This table gives calculated values of the density and lattice parameter a for 9 crystals with the rock-salt structure. The calculations used MACE-MPA-0 and were carried out in MACE 0.3.16.

| crystal | density (g/cm³) | a (Å) |
|---|---|---|
| PtH | 17.490 | 4.2072 |
| WC | 15.923 | 4.3391 |
| TiS | 4.560 | 4.8830 |
| TiP | 4.373 | 4.9289 |
| AsS | 4.636 | 5.3515 |
| AsSe | 5.814 | 5.6021 |
| AsTe | 6.503 | 5.9140 |
| RbH | 2.671 | 5.9910 |
| RbI | 3.407 | 7.4533 |

The values of the lattice parameter a span the interval between 4.2072 Å, found for PtH, and 7.4533 Å, found for RbI. In general, the lattice parameter a tends to be smaller where the density is higher.

AsTe and TiS do not follow the tendency. The density is 6.503 g/cm³ for AsTe and 4.560 g/cm³ for TiS, so higher for AsTe, while the lattice parameter a of AsTe (5.9140 Å) is larger than that of TiS (4.8830 Å). For the crystals AsS 5.3515 Å, AsSe 5.6021 Å, AsTe 5.9140 Å, related by substitution of one element down a group of the periodic table, each step brings an increase in the lattice parameter a.